Below are density of states near the Fermi level, degree of spin polarisation near the Fermi level, maximum atomic spin moment and lattice parameter a of 9 crystals of space group Pmmm that contain platinum. All values come from PBEsol calculations in Quantum ESPRESSO.

| crystal | DOS within 0.2 eV of the Fermi level (states/eV per atom) | degree of spin polarisation (%) | max. spin moment of an atom (μB) | a (Å) |
|---|---|---|---|---|
| Fe2CoNi2Pt3 | 0.6 | 40 | 3.026 | 3.711 |
| FeNiPdPt | 0.8 | 54 | 3.198 | 3.616 |
| MnFe3Co2Pt2 | 0.9 | 22 | 2.985 | 3.615 |
| AlCoNiPt | 1.0 | 65 | 1.341 | 3.607 |
| CoNiPt2 | 1.1 | 54 | 1.996 | 2.667 |
| Co2PdPt | 1.2 | 69 | 1.944 | 2.645 |
| CoCu2Pt | 1.1 | 73 | 1.819 | 2.644 |
| Fe2NiPt | 0.6 | 45 | 2.722 | 2.610 |
| FeNi2Pt | 1.0 | 59 | 2.872 | 2.603 |

Crystals with a higher degree of spin polarisation near the Fermi level mostly have a higher density of states near the Fermi level. Against this tendency, AlCoNiPt has a higher degree of spin polarisation near the Fermi level than CoNiPt2 (65 % against 54 %) and still a lower density of states near the Fermi level (1.0 states/eV per atom against 1.1 states/eV per atom). Averaged over the 5 crystals that contain iron, the density of states near the Fermi level is 0.8 states/eV per atom. For the rest it is 1.1 states/eV per atom.